Table of maximum atomic spin moments for crystals of space group Cmcm

Here we give the maximum atomic spin moments of 11 crystals of space group Cmcm. The values come from PBE+U calculations in VASP 6.6.1. The mean atomic mass comes from the formula alone, not from the calculations.

```
crystal     mean atomic mass (u)  max. spin moment of an atom (μB)
GdCo5As2P                  70.30                              6.92
TaCrO3F2                   45.56                              2.90
TiTlCoF7                   44.42                              2.79
MnIn3Ni2O9                 44.05                              2.60
CsRbVF6                    42.59                              0.98
CrI2O7                     41.78                              2.41
V2MnAgO6                   36.07                              4.62
KZrNiF7                    32.20                              1.86
SrCa2Cr2O7                 31.98                              2.04
Na3CoNiO4                  27.84                              1.79
NaLi2VF8                   19.98                              0.00
```

The maximum atomic spin moment and the mean atomic mass tend to rise together. A larger maximum atomic spin moment usually comes with a higher mean atomic mass. Compare V2MnAgO6 and MnIn3Ni2O9: maximum atomic spin moment 4.62 μB and 2.60 μB, mean atomic mass 36.07 u and 44.05 u. Here the crystal with the larger maximum atomic spin moment has the lower mean atomic mass, against the trend. The same happens with SrCa2Cr2O7 and CsRbVF6. Here SrCa2Cr2O7 has the larger maximum atomic spin moment (2.04 μB, while CsRbVF6 has 0.98 μB). Still, SrCa2Cr2O7 has the lower mean atomic mass: 31.98 u against 42.59 u. Split the table in two. The 5 crystals that contain fluorine have a mean maximum atomic spin moment of 1.71 μB. The remaining ones average 3.40 μB.